# Calculated elastic constant C12 and longitudinal speed of sound of crystals of space group I-4m2

Calculations with PBEsol in the unnamed code give the elastic constant C12 and longitudinal speed of sound of the 15 crystals of space group I-4m2 listed here.

| crystal | C12 (GPa) | longitudinal speed of sound (km/s) |
|---|---|---|
| Hf4CN2 | 207.8 | 5.32 |
| Hf2NbAlN4 | 127.5 | 6.99 |
| Ti2SiGeO8 | 122.4 | 8.84 |
| ZrHfTi2N4 | 121.8 | 7.85 |
| NbInO4 | 112.3 | 6.39 |
| MgZn4O5 | 79.7 | 6.13 |
| Ga3In2N5 | 60.9 | 6.40 |
| LuScAs2O8 | 50.4 | 6.46 |
| AlGa2P3 | 32.5 | 6.56 |
| Mg2Cd3Se5 | 31.4 | 3.84 |
| In2CuSbSe2 | 30.6 | 3.72 |
| In5As2P3 | 28.4 | 4.45 |
| AlGa2As3 | 26.0 | 5.14 |
| GaIn2Sb3 | 21.2 | 3.66 |
| AlGa2Sb3 | 20.5 | 4.27 |

There is a tendency for a higher elastic constant C12 to go with a higher longitudinal speed of sound. Hf4CN2 and AlGa2P3 go against this tendency. The elastic constant C12 of Hf4CN2 is higher (207.8 GPa against 32.5 GPa), while its longitudinal speed of sound is lower: 5.32 km/s against 6.56 km/s.